This memo covers 10 point defects in crystals that contain yttrium. For each, maximum atomic spin moment and distance to the site's neighbours were calculated with PBEsol, using Quantum ESPRESSO 7.5.

| crystal | crystal structure | defect | max. spin moment of an atom (μB) | mean distance to neighbours (Å) |
|---|---|---|---|---|
| YCo2 | cubic Laves | 12.5% Sr | 1.2 | 3.0130 |
| Y2TaNbO8 | C2 | Ba-doped, cell of 24 atoms | 0.2 | 2.5875 |
| LaY2N3 | P-3m1 | C-doped, cell of 24 atoms | 0.4 | 2.5532 |
| La3YO6 | P3m1 | N-doped, cell of 30 atoms | 0.6 | 2.3479 |
| YAsO4 | I4_1/a | Hf-doped, cell of 24 atoms | 0.1 | 2.2213 |
| YCuO2 | R-3m | 14.3% Cd | 0.1 | 2.1966 |
| LaYO3 | P3m1 | 25% Zr | 0.1 | 2.0580 |
| Y2Si2O7 | P2_1/m | In-doped, cell of 44 atoms | 0.1 | 2.0170 |
| YAl3N4 | Cm | 12.5% C | 0.4 | 2.0161 |
| BaYFeCuO5 | P4mm | 5% N | 3.1 | 1.7163 |

In this table the maximum atomic spin moment and the distance to the site's neighbours show no clear relation. The distance to the site's neighbours ranges from 1.7163 Å for BaYFeCuO5 with 5% N to 3.0130 Å for YCo2 with 12.5% Sr. For crystals that contain oxygen (7 of them), the average distance to the site's neighbours is 2.1635 Å. For the others it is 2.5274 Å.